**Bulk modulus, elastic constant C33, minimum direct gap and mean nearest-neighbour distance for crystals that contain oxygen**

Calculations with PBE in SIESTA provided the bulk modulus, elastic constant C33, minimum direct gap and mean nearest-neighbour distance for the 9 crystals that contain oxygen in the following table.

| crystal | structure | bulk modulus (GPa) | C33 (GPa) | minimum direct gap (eV) | mean nearest-neighbour distance (Å) |
|---|---|---|---|---|---|
| Li2TaAsO6 | R-3 | 159.2 | 274.4 | 2.666 | 1.9101 |
| LiCoO2 | R-3m | 145.8 | 214.6 | 0.925 | 1.9813 |
| Li2TaSbO6 | R-3 | 146.0 | 268.8 | 2.841 | 1.9830 |
| MgZnO2 | P-6m2 | 137.4 | 240.1 | 2.048 | 2.0357 |
| TaCd2BiO6 | R-3 | 148.7 | 188.2 | 2.009 | 2.0941 |
| InAgO2 | R-3m | 107.2 | 270.5 | 0.805 | 2.1431 |
| CaZnO2 | P-6m2 | 108.9 | 200.2 | 1.212 | 2.1858 |
| KNbSO2 | P4mm | 64.4 | 56.9 | 1.627 | 2.2033 |
| CaSc2CO2 | I4/mmm | 116.0 | 186.6 | 0.645 | 2.2393 |

On the whole, the mean nearest-neighbour distance runs against the bulk modulus, with a higher bulk modulus usually accompanied by a smaller mean nearest-neighbour distance. Compared with LiCoO2, TaCd2BiO6 has the higher bulk modulus (148.7 GPa against 145.8 GPa), but its mean nearest-neighbour distance, 2.0941 Å, is larger than the 1.9813 Å of LiCoO2. Among these crystals, the highest bulk modulus belongs to Li2TaAsO6, at 159.2 GPa, and the lowest to KNbSO2, at 64.4 GPa.